Volume per atom and formation energy for a set of crystals of space group C222

The table below lists the volume per atom and formation energy of 10 crystals of space group C222, calculated with PBE in the unnamed plane-wave code. I added the mean atomic mass for comparison. It comes from the formula, not from the calculations.

<table>
<tr><th>crystal</th><th>volume per atom (Å³)</th><th>formation energy (eV/atom)</th><th>mean atomic mass (u)</th></tr>
<tr><td>Zr3TiO8</td><td>13.83</td><td>-3.304</td><td>37.5</td></tr>
<tr><td>Ti3SnO8</td><td>12.37</td><td>-2.656</td><td>32.5</td></tr>
<tr><td>Ge2CO6</td><td>13.41</td><td>-1.220</td><td>28.1</td></tr>
<tr><td>TiTa2NbSi8</td><td>14.58</td><td>-0.503</td><td>60.6</td></tr>
<tr><td>TaNb2Ge6</td><td>16.43</td><td>-0.307</td><td>89.2</td></tr>
<tr><td>AuPdSn8</td><td>25.63</td><td>-0.152</td><td>125.3</td></tr>
<tr><td>AuHgSn8</td><td>27.28</td><td>0.005</td><td>134.7</td></tr>
<tr><td>MgAuPb8</td><td>30.83</td><td>0.010</td><td>187.9</td></tr>
<tr><td>AuSn8Sb</td><td>28.33</td><td>0.024</td><td>126.8</td></tr>
<tr><td>Sn2Se6C</td><td>35.09</td><td>0.241</td><td>80.4</td></tr>
</table>

Looking down the columns, the crystals with the larger volume per atom usually also have the higher formation energy. Compare Zr3TiO8 and Ti3SnO8: the volume per atom is larger for Zr3TiO8 (13.83 Å³, against 12.37 Å³), but the formation energy is lower (-3.304 eV/atom, against -2.656 eV/atom). For the 3 crystals that contain oxygen, the average volume per atom is 13.20 Å³. For all the others it is 25.45 Å³. As a rule, PBE overestimates volumes slightly compared with measurements, and the densities come out slightly too low as a result.